### Calculated distance to the site's neighbours and substitution energy of sulfur-doped crystals

The table lists distance to the site's neighbours and substitution energy for 18 sulfur-doped crystals. All values were calculated with PBE in VASP 6.6.1.

\begin{tabular}{lrrrr}
\hline
crystal & crystal structure & defect & mean distance to neighbours (Å) & substitution energy (eV) \\
\hline
Sc2H3F3 & R32 & S-doped, cell of 32 atoms & 2.183 & 4.857 \\
NiMoP & P-62m & S-doped, cell of 27 atoms & 2.238 & 1.517 \\
YAl3N4 & P3m1 & S-doped, cell of 32 atoms & 2.288 & 2.168 \\
Ta2NbN3 & P-6m2 & S-doped, cell of 24 atoms & 2.350 & 2.420 \\
MoN & P6\_3mc & S-doped, cell of 32 atoms & 2.372 & 1.657 \\
HfTi3CN3 & P4/mmm & S-doped, cell of 32 atoms & 2.411 & 1.278 \\
TaC & WC type & S-doped, cell of 36 atoms & 2.443 & -1.538 \\
AlP & zinc blende & S-doped, cell of 54 atoms & 2.455 & 0.282 \\
GeSn2N4 & Pm & S-doped, cell of 28 atoms & 2.458 & 0.722 \\
MoP & WC type & S-doped, cell of 36 atoms & 2.458 & 0.628 \\
Al6Sb2As3P & Cm & S-doped, cell of 24 atoms & 2.501 & 0.258 \\
Ge2SnTe2Se & P3m1 & S-doped, cell of 24 atoms & 2.527 & -0.123 \\
TaNb2AsP2 & Cm & S-doped, cell of 36 atoms & 2.562 & -0.008 \\
Sn3N4 & P6\_3/m & S-doped, cell of 28 atoms & 2.563 & -0.225 \\
GaInAs2 & P-4m2 & S-doped, cell of 32 atoms & 2.612 & 0.028 \\
Ga3Sb2P & P3m1 & S-doped, cell of 36 atoms & 2.624 & 0.020 \\
Ga3In3As2P4 & P3m1 & S-doped, cell of 36 atoms & 2.630 & -0.227 \\
AgSnSe2 & R-3m & S-doped, cell of 28 atoms & 2.800 & 0.093 \\
\hline
\end{tabular}

Of these crystals, S-doped AgSnSe2 has the largest distance to the site's neighbours, at 2.800 Å. S-doped Sc2H3F3 has the smallest distance to the site's neighbours, at 2.183 Å. Where the distance to the site's neighbours is larger, the substitution energy is mostly lower. This does not hold for S-doped AgSnSe2 and S-doped TaC. S-doped AgSnSe2 has the larger distance to the site's neighbours of the two, 2.800 Å against 2.443 Å. Its substitution energy of 0.093 eV is higher than the −1.538 eV of S-doped TaC.

The defects carry no charge. Atoms are exchanged with the pure elements in the energies given.